## Calculated maximum zone-centre phonon frequency without LO shift and lattice parameter b of crystals of space group P2_1

Calculated values of the maximum zone-centre phonon frequency without LO shift and lattice parameter b for 7 crystals of space group P2_1 are summarized below. The calculations used r2SCAN as implemented in the unnamed code.

| crystal | max. phonon at Γ, no LO shift (cm⁻¹) | b (Å) |
|---|---|---|
| Co2SiGe | 424.08 | 4.478 |
| NiRuSi2 | 438.99 | 4.611 |
| Ru2SiGe | 426.38 | 4.782 |
| ZrSiN2O | 970.25 | 5.040 |
| HfSiN2O | 971.58 | 5.064 |
| YNbO4 | 768.30 | 5.193 |
| CsPH2O4 | 2954.67 | 6.311 |

The maximum zone-centre phonon frequency without LO shift and the lattice parameter b broadly rise together: a higher maximum zone-centre phonon frequency without LO shift usually goes with a larger lattice parameter b. NiRuSi2 runs against this trend. Its maximum zone-centre phonon frequency without LO shift is higher than that of Ru2SiGe (438.99 cm⁻¹ against 426.38 cm⁻¹), yet its lattice parameter b is smaller (4.611 Å against 4.782 Å). The 4 crystals that contain oxygen have a mean maximum zone-centre phonon frequency without LO shift of 1416.20 cm⁻¹, the others one of 429.82 cm⁻¹.